For 8 films with (11-20) faces, the mean nearest-neighbour distance, surface energy and work function were calculated with LDA using Quantum ESPRESSO, and the results are collected in the following table.

```json
[
  {"crystal": "Ti2CN(11-20)", "crystal structure": "R-3m", "film": "8.9 Å", "mean nearest-neighbour distance (Å)": 2.0341, "surface energy (J/m²)": 3.76, "work function (eV)": 3.970},
  {"crystal": "TiVCN(11-20)", "crystal structure": "R3m", "film": "8.8 Å", "mean nearest-neighbour distance (Å)": 1.9733, "surface energy (J/m²)": 3.31, "work function (eV)": 4.089},
  {"crystal": "TaNbN2(11-20)", "crystal structure": "P-6m2", "film": "4.4 Å", "mean nearest-neighbour distance (Å)": 2.0822, "surface energy (J/m²)": 3.58, "work function (eV)": 4.250},
  {"crystal": "TiWCN(11-20)", "crystal structure": "P3m1", "film": "5.7 Å", "mean nearest-neighbour distance (Å)": 2.0205, "surface energy (J/m²)": 3.58, "work function (eV)": 4.417},
  {"crystal": "TiClF(11-20)", "crystal structure": "P6_3/mmc", "film": "4.0 Å", "mean nearest-neighbour distance (Å)": 2.0814, "surface energy (J/m²)": 0.38, "work function (eV)": 4.418},
  {"crystal": "PdSb(11-20)", "crystal structure": "NiAs type", "film": "6.1 Å", "mean nearest-neighbour distance (Å)": 2.6314, "surface energy (J/m²)": 1.09, "work function (eV)": 4.847},
  {"crystal": "Co2Pd(11-20)", "crystal structure": "CdI2 type", "film": "3.8 Å", "mean nearest-neighbour distance (Å)": 2.3487, "surface energy (J/m²)": 2.55, "work function (eV)": 4.952},
  {"crystal": "CoNiSi4(11-20)", "crystal structure": "R-3m", "film": "7.5 Å", "mean nearest-neighbour distance (Å)": 2.2784, "surface energy (J/m²)": 1.87, "work function (eV)": 5.214}
]
```

In this set, CoNiSi4(11-20) stands at the top in work function, with 5.214 eV, and Ti2CN(11-20) at the bottom, with 3.970 eV. The mean nearest-neighbour distance and the work function tend to rise together: most crystals with a larger mean nearest-neighbour distance also have a larger work function. A case that does not fit is that of PdSb(11-20) and CoNiSi4(11-20). The mean nearest-neighbour distance is 2.6314 Å for PdSb(11-20) and 2.2784 Å for CoNiSi4(11-20), and the work function is 4.847 eV and 5.214 eV, so the crystal with the larger mean nearest-neighbour distance here has the smaller work function.